**Computed band gap and extinction coefficient at 589 nm of crystals of four elements**

The table lists 6 crystals of four elements together with their band gap and extinction coefficient at 589 nm, calculated with v2-sregTM in VASP. The crystal structures had previously been relaxed with r2SCAN. The mean atomic mass is determined by the formula alone and requires no calculation.

```
crystal,structure,band gap (eV),extinction coefficient at 589 nm,mean atomic mass (u)
GaInSbAs,Pmm2,0.0,1.379,95
Ba2TaAsO6,Fm-3m,2.4,0.000,63
Ba2TiTaO6,Fm-3m,0.0,0.097,60
AlGaSbAs,Pmm2,0.4,0.759,73
GaBSbAs,Pmm2,0.0,0.574,69
Ba2TaBiO6,R-3,2.6,0.000,76
```

- Averaged over the 3 crystals that contain tantalum, the extinction coefficient at 589 nm is 0.032, compared with 0.904 for the others.
- A higher extinction coefficient at 589 nm goes, as a rule, with a smaller band gap.
- An exception is AlGaSbAs compared with Ba2TiTaO6. Although AlGaSbAs has the higher extinction coefficient at 589 nm, 0.759 against 0.097, its band gap of 0.4 eV is larger than the 0.0 eV of Ba2TiTaO6.